This table holds the estimated Vickers hardness and bulk modulus of 14 crystals of space group Amm2 that contain arsenic, calculated with MACE-MPA-0 in MACE.

| crystal | estimated Vickers hardness (GPa) | bulk modulus (GPa) |
|---|---|---|
| Al4AsP3 | 6 | 95 |
| Al4SbAs3 | 5 | 71 |
| AlGa3SbAs3 | 4 | 57 |
| AlGa3Sb2As2 | 4 | 53 |
| Al3BSb2As2 | 4 | 62 |
| AlGa3Sb3As | 4 | 51 |
| Al3InSb2As2 | 4 | 54 |
| Al2In2SbAs3 | 4 | 57 |
| GaIn3As3P | 4 | 58 |
| Ga2In2Sb3As | 3 | 45 |
| Al2In2Sb3As | 3 | 47 |
| GaIn3SbAs3 | 3 | 47 |
| Al2In4B2Sb3As5 | 3 | 55 |
| Al2In4B2Sb7As | 3 | 51 |

I get the highest bulk modulus for Al4AsP3, at 95 GPa, and the lowest bulk modulus for Ga2In2Sb3As, at 45 GPa. On the whole, the estimated Vickers hardness is higher where the bulk modulus is higher. Al2In4B2Sb3As5 and AlGa3Sb3As go against this. Al2In4B2Sb3As5 has the higher bulk modulus of the two, 55 GPa compared with 51 GPa, but its estimated Vickers hardness, 3 GPa, is lower than the 4 GPa of AlGa3Sb3As. The 8 crystals that contain indium have a mean bulk modulus of 52 GPa, the others one of 65 GPa.